Minimum direct gap and electron affinity of films with (10-10) faces

Using CP2K 2026.2 with PBEsol, we computed the minimum direct gap and electron affinity of 8 films with (10-10) faces. The table summarizes the results.

| crystal | crystal structure | film | minimum direct gap (eV) | electron affinity (eV) |
|---|---|---|---|---|
| BaCa2F6(10-10) | P-3m1 | 10.5 Å | 5.97 | 1.141 |
| SiC(10-10) | P6_3mc | 5.3 Å, H-capped | 3.27 | 1.823 |
| Cs5RbCl6(10-10) | P-3m1 | 12.6 Å | 3.26 | 2.135 |
| ZnTe(10-10) | wurtzite | 11.1 Å | 1.61 | 3.267 |
| CdPbSe2(10-10) | P6_3mc | 11.0 Å | 1.25 | 4.113 |
| Y2Sc4Ga3N9(10-10) | – | 8 Å, Y at the surface | 0.92 | 3.453 |
| Sc2GaN3(10-10) | – | 8 Å, Sc at the surface | 0.91 | 3.528 |
| Sc4Al2Ga3N9(10-10) | – | 8 Å, Al at the surface | 0.75 | 4.731 |

The largest minimum direct gap in the table belongs to BaCa2F6(10-10) (5.97 eV), the smallest to Sc4Al2Ga3N9(10-10) (0.75 eV). As the electron affinity rises, the minimum direct gap mostly drops, though not in every case. Compare CdPbSe2(10-10) and Y2Sc4Ga3N9(10-10): CdPbSe2(10-10) has the larger electron affinity, 4.113 eV against 3.453 eV, yet its minimum direct gap of 1.25 eV is larger than the 0.92 eV found for Y2Sc4Ga3N9(10-10). For the 3 crystals that contain gallium, the mean minimum direct gap is 0.86 eV, compared with 3.07 eV for all other entries.